Calculated lattice parameter b, Young's modulus and lattice parameter a for crystals of space group Pmn2_1 that contain tellurium

We ran PET-MAD-S 1.6 calculations in UPET for 6 crystals of space group Pmn2_1 that contain tellurium, and the table gives their lattice parameter b, Young's modulus and lattice parameter a.

```
crystal   b (Å)  Young's modulus (GPa)  a (Å)
In2TeS   5.0472                  40.98  4.216
MoTeSe   5.8097                 167.02  3.424
IrTeSe   5.2797                 120.92  4.010
OsTeSe   5.0902                 218.45  3.964
HgCdTe2  8.0148                  36.19  4.633
CdPbTe2  7.6275                  31.87  4.323
```

The highest Young's modulus in the table belongs to OsTeSe, at 218.45 GPa. At the other end is CdPbTe2, with 31.87 GPa. In most pairs, the crystal with the larger lattice parameter a has the lower Young's modulus. The tendency does not hold for OsTeSe and MoTeSe. The lattice parameter a of OsTeSe is larger, at 3.964 Å against 3.424 Å, but its Young's modulus is higher: 218.45 GPa against 167.02 GPa. Compare IrTeSe and OsTeSe. Their lattice parameters a are nearly equal (4.010 Å against 3.964 Å), yet the Young's modulus of IrTeSe is 120.92 GPa and that of OsTeSe is 218.45 GPa.